VASP 6.6.1 calculations at the PBE level gave the electron affinity, ionisation energy, minimum direct gap and surface energy of 9 films with (010) faces shown in the table.

| crystal | crystal structure | film | electron affinity (eV) | ionisation energy (eV) | minimum direct gap (eV) | surface energy (J/m²) |
|---|---|---|---|---|---|---|
| AlTlAsP(010) | Pm | 18.7 Å | 4.40 | 4.97 | 0.6 | 0.394 |
| Ca2PbO4(010) | Pbam | 9.9 Å | 3.63 | 5.24 | 1.8 | 0.972 |
| AlGa2P3(010) | Imm2 | 17.5 Å | 4.34 | 5.48 | 1.8 | 0.720 |
| Al2AsP(010) | Cm | 9.9 Å | 4.58 | 5.50 | 1.2 | 0.790 |
| Ge2SiN4(010) | P2_1/m | 7.6 Å | 4.97 | 5.86 | 0.9 | 2.138 |
| ZnCd3Se2S2(010) | Cm | 4.2 Å | 3.80 | 5.90 | 2.1 | 0.228 |
| KYC4(010) | C2/m | 3.9 Å | 2.83 | 5.90 | 3.1 | 0.420 |
| LaBO3(010) | P2_1/m | 10.3 Å | 2.60 | 6.38 | 3.8 | 0.958 |
| HfO2(010) | Pca2_1 | 15.2 Å | 3.48 | 7.05 | 3.6 | 1.796 |

Crystals with a larger minimum direct gap mostly also have a higher ionisation energy. One exception is Ca2PbO4(010). Its minimum direct gap is larger than that of Ge2SiN4(010) (1.8 eV against 0.9 eV), but its ionisation energy, 5.24 eV, is lower than that of Ge2SiN4(010), 5.86 eV.